### Calculated Poisson's ratio, band gap and bulk modulus of crystals that contain arsenic

The table lists Poisson's ratio, band gap and bulk modulus for 16 crystals that contain arsenic, calculated with PBEsol in VASP 6.6.1.

| crystal | Poisson's ratio | band gap (eV) | bulk modulus (GPa) |
|---|---|---|---|
| AlGaIn3As5 (R3m) | 0.2839 | 0.00 | 60 |
| Be2SiSnSb3As (P1) | 0.2424 | 0.00 | 60 |
| Nb4Fe4SbAs3 (P-43m) | 0.2898 | 0.48 | 201 |
| Cs2AgAsCl6 (P4/mmm) | 0.2849 | 0.00 | 30 |
| KHgAs3O6 (R3) | 0.3725 | 1.48 | 29 |
| Ga4Ag2As2Se3S (C2) | 0.3306 | 0.00 | 64 |
| AlGa2InAsP3 (Pm) | 0.2656 | 0.95 | 76 |
| Ca6AsP2I3 (C2/m) | 0.2410 | 1.44 | 36 |
| RuAsN (Pmn2_1) | 0.2586 | 0.00 | 240 |
| Al6SbAs4P (C222) | 0.2714 | 1.08 | 71 |
| PdPt3As8 (R-3) | 0.2629 | 0.00 | 149 |
| Al5InAs6 (Pmm2) | 0.2760 | 1.16 | 70 |
| Sc4As3P (Pm-3m) | 0.2435 | 0.00 | 95 |
| SrCa2As2 (P-3m1) | 0.2684 | 1.43 | 39 |
| ScAsO4 (Cmmm) | 0.2748 | 0.78 | 198 |
| Mg2SiGeAs4 (I-4) | 0.3102 | 1.08 | 60 |

No crystal in the table exceeds KHgAs3O6 in Poisson's ratio (0.3725), and none falls below Ca6AsP2I3 (0.2410). Here the bulk modulus gives no clear indication of the Poisson's ratio. Crystals that contain phosphorus (4 in the table) average 0.2554 in Poisson's ratio, while the others average 0.2879. PBEsol tends to give band gaps below the measured values.